### Electron affinity and ionisation energy of films with (11-20) faces

All values in the following table come from r2SCAN calculations in the unnamed code and give the electron affinity and ionisation energy of 16 films with (11-20) faces. The crystal structures used here had been relaxed beforehand with PBEsol.

| crystal | crystal structure | film | electron affinity (eV) | ionisation energy (eV) |
|---|---|---|---|---|
| AlInAs2(11-20) | R3m | 10.4 Å | 4.232 | 5.36 |
| AlGa2BAs4(11-20) | P3m1 | 3.8 Å | 3.880 | 5.52 |
| GaAl3As4(11-20) | P-3m1 | 5.6 Å | 5.228 | 5.28 |
| GaIn2As3(11-20) | P3m1 | 6.3 Å | 4.553 | 5.16 |
| In2AgAuO4(11-20) | P-6m2 | 6.6 Å | 4.524 | 4.68 |
| ScP(11-20) | P6_3/mmc | 7.4 Å | 4.180 | 4.23 |
| MgZn2CdS4(11-20) | P3m1 | 7.8 Å | 3.421 | 6.40 |
| GeSn(11-20) | P3m1 | 8.6 Å, H-capped | 3.814 | 4.61 |
| Sn(11-20) | R-3 | 12.7 Å, H-capped | 4.195 | 4.47 |
| AlGa4P2N3(11-20) | R3m | 6.8 Å | 3.844 | 5.48 |
| In2AsN(11-20) | R3m | 7.7 Å | 4.535 | 5.00 |
| ScGaO3(11-20) | R3c | 7.7 Å | 3.550 | 7.01 |
| InCuO2(11-20) | R3m | 6.9 Å | 4.651 | 4.70 |
| CdSnSb2(11-20) | R3m | 9.3 Å | 4.517 | 4.72 |
| ZnGeO3(11-20) | R-3 | 7.5 Å | 4.971 | 7.52 |
| In2TlP3(11-20) | P3m1 | 6.3 Å | 4.430 | 5.30 |

In this table the ionisation energy and the electron affinity show no clear relation to each other.